**Point defects in crystals that contain tin and their maximum shift of a host atom and gap between filled and empty levels**

Listed here are 19 point defects in crystals that contain tin with their maximum shift of a host atom and gap between filled and empty levels. All values were calculated with PBE in VASP.

| crystal | crystal structure | defect | max. shift of a host atom (Å) | gap between filled and empty levels (eV) |
|---|---|---|---|---|
| SnSiO4 | P2_1 | Sn-on-Si antisite, cell of 24 atoms | 0.36 | 2.36 |
| Mg2SiSnN4 | I-4 | Si-on-Sn antisite, cell of 40 atoms | 0.28 | 2.13 |
| HfGe2SnO8 | I-4 | O vacancy (2-fold site), cell of 23 atoms | 0.33 | 1.60 |
| SiGe3Sn2N8 | C2 | Si-on-Ge antisite (site 2 of 2), cell of 28 atoms | 0.12 | 1.09 |
| SnO2 | P4_2/mnm | O interstitial, cell of 25 atoms | 0.73 | 0.77 |
| Si7Sn | P-4m2 | Sn-on-Si antisite (site 1 of 4), cell of 32 atoms | 0.19 | 0.22 |
| SnSeS | Imma | Sn vacancy (next to 2 S and 4 Se), cell of 23 atoms | 0.85 | 0.17 |
| SnBiSbTe4 | – | Te vacancy (next to 3 Bi and 3 Sn), sheet, cell of 27 atoms | 0.29 | 0.15 |
| MgSn2Se2S | P-3m1 | Sn-on-S antisite, cell of 24 atoms | 0.16 | 0.00 |
| Si4GeSnN8 | Pm | Si vacancy (site 4 of 4), cell of 27 atoms | 0.30 | 0.00 |
| SiGe2Sn | P3m1 | Sn-on-Ge antisite (site 1 of 6), cell of 36 atoms | 0.15 | 0.00 |
| Si9Sn | R3m | Sn-on-Si antisite (site 6 of 9), cell of 30 atoms | 0.18 | 0.00 |
| SiGe5Sn2 | P3m1 | Ge vacancy (site 5 of 5), −2.4% biaxial strain in the (0001) plane, cell of 31 atoms | 1.94 | 0.00 |
| Si4Ge3Sn3 | R3m | Si vacancy (next to 3 Ge and 1 Sn), cell of 29 atoms | 0.75 | 0.00 |
| SnSe2 | Fd-3m | Se vacancy, cell of 23 atoms | 0.40 | 0.00 |
| GeSn3O8 | Pmm2 | Sn vacancy (site 1 of 6), cell of 23 atoms | 0.43 | 0.00 |
| Si5Sn | P31m | H interstitial, cell of 37 atoms | 0.46 | 0.00 |
| Si11Ge2Sn3 | R3m | Sn-on-Si antisite (site 11 of 11), cell of 48 atoms | 0.19 | 0.00 |
| MnSnO3 | R-3 | Sn vacancy, cell of 39 atoms | 0.40 | 0.00 |

Among these crystals, the largest maximum shift of a host atom belongs to the Ge vacancy in SiGe5Sn2, at 1.94 Å, and the smallest to the Si-on-Ge antisite in SiGe3Sn2N8, at 0.12 Å. The gap between filled and empty levels and the maximum shift of a host atom show no clear relation in this table.